We calculated the formation energy, maximum zone-centre phonon frequency without LO shift and minimum optical phonon frequency of 11 crystals that contain indium with MACE-MPA-0+D3(BJ), using MACE 0.3.16, and list them in the table.

```
crystal     structure  formation energy (eV/atom)  max. phonon at Γ, no LO shift (cm⁻¹)  min. optical phonon at Γ (cm⁻¹)
RbZr2InO6       I-42m                       −2.70                                744.29                           −133.0
ScAlIn2O6          R3                       −2.61                                634.50                            137.2
Ca2In2O5         Ima2                       −2.37                                627.39                             41.6
LiInP2O6           C2                       −2.01                               1000.93                           −148.7
Al2GaInSe6      P-6m2                       −0.43                                319.42                           −134.7
CuInS2           R-3m                       −0.42                                440.00                             75.1
Al3In2As4P       Imm2                       −0.33                                400.57                             50.7
GaInTe2         P-6m2                       −0.29                                240.28                             18.3
Ga5InAs6         P3m1                       −0.28                                259.08                             31.7
In8As5P3           P2                       −0.18                                320.12                             50.9
In8As7P         I-42m                       −0.18                                315.07                             49.5
```

Averaged over the 4 crystals that contain oxygen, the formation energy comes to −2.42 eV/atom. For the remaining crystals the mean is −0.30 eV/atom. Crystals with a higher formation energy tend to have a lower maximum zone-centre phonon frequency without LO shift. In8As5P3 and GaInTe2 provide a counterexample. The formation energy of In8As5P3 is higher (−0.18 eV/atom against −0.29 eV/atom), but the maximum zone-centre phonon frequency without LO shift of In8As5P3 is higher (320.12 cm⁻¹ against 240.28 cm⁻¹). Another counterexample follows from comparing LiInP2O6 with ScAlIn2O6. Although the formation energy of LiInP2O6 is higher (−2.01 eV/atom against −2.61 eV/atom), the maximum zone-centre phonon frequency without LO shift of LiInP2O6 is higher, with 1000.93 cm⁻¹ compared with 634.50 cm⁻¹ for ScAlIn2O6. Looking at the phonon table, we read any negative frequency as an imaginary one, since that is how imaginary frequencies are recorded here, and conclude that the structure is not stable in this form.